# Computed volume per atom and density for crystals that contain zinc

We calculated the volume per atom and density of 16 crystals that contain zinc with PET-OMat-S+D3(BJ), using UPET, and collected the results in the table. The mean atomic mass is not a calculated result. It follows directly from the formula.

```
crystal          structure  volume per atom (Å³)  mean atomic mass (u)  density (g/cm³)
Zn3Pb3Te5S            P3m1                 34.46                 124.0            5.974
ZnCd2Te3             I-4m2                 32.42                 112.2            5.745
ZnSb                  Pbca                 23.96                  93.6            6.485
ZnGa4CdSe8              C2                 24.66                  77.7            5.236
Zn3HgSe2S2              Cm                 22.51                  77.3            5.706
MgZn3Cd2Se6           P31m                 25.13                  76.6            5.062
Mg3Zn5Te2Se6            P1                 25.31                  70.6            4.629
Zn3Cd2SeS4             R3m                 22.32                  62.8            4.674
Zn3CdS4              P-43m                 20.79                  54.6            4.361
SrZnO2                Pnma                 13.86                  46.2            5.540
Mg2Zn2SeS3            Amm2                 21.65                  44.3            3.399
MgZn3O4               P3m1                 12.08                  35.6            4.889
LiZnP         half-Heusler                 14.95                  34.4            3.824
MgZn2O3               P3m1                 12.06                  33.8            4.661
MgZnO2                  Cm                 12.01                  30.4            4.206
MgZnO2               P-4m2                 12.01                  30.4            4.205
```

The 3 crystals that contain tellurium have a mean volume per atom of 30.73 Å³, the others one of 18.31 Å³. Crystals with a higher mean atomic mass mostly have a larger volume per atom as well. An exception is ZnSb: its mean atomic mass is higher than that of Mg3Zn5Te2Se6 (93.6 u against 70.6 u), yet its volume per atom is smaller (23.96 Å³ against 25.31 Å³).